# Crystals of space group C222 that contain silver: lattice parameter b, formation energy and lattice parameter a

With PBEsol in VASP 6.6.1, we calculate the lattice parameter b, formation energy and lattice parameter a of 9 crystals of space group C222 that contain silver and list them below.

| crystal | b (Å) | formation energy (eV/atom) | a (Å) |
|---|---|---|---|
| Mg3Ag5 | 8.62 | -0.1963 | 5.6498 |
| AgPdSn8 | 11.52 | -0.1598 | 6.4728 |
| Al8Cu3Ag | 8.56 | -0.1189 | 4.9299 |
| Mg3Cu2Ag3 | 8.49 | -0.1007 | 5.4403 |
| AgAuSn8 | 11.68 | -0.0721 | 6.5045 |
| Mg3Cu3Ag2 | 8.17 | -0.0628 | 5.4549 |
| In8AgAu | 11.82 | -0.0602 | 6.4361 |
| AgSn8Sb | 12.36 | 0.0259 | 6.4941 |
| TiAl8Ag3 | 9.17 | 0.0370 | 5.3453 |

The lattice parameter a ranges from 4.9299 Å for Al8Cu3Ag to 6.5045 Å for AgAuSn8. On the whole, the crystals with the larger lattice parameter b also have the larger lattice parameter a. The tendency fails for Al8Cu3Ag against Mg3Cu3Ag2: the lattice parameter b of Al8Cu3Ag is larger (8.56 Å versus 8.17 Å), and still its lattice parameter a is smaller (4.9299 Å versus 5.4549 Å). The 3 crystals that contain tin have a mean lattice parameter a of 6.4905 Å, while the others average 5.5427 Å.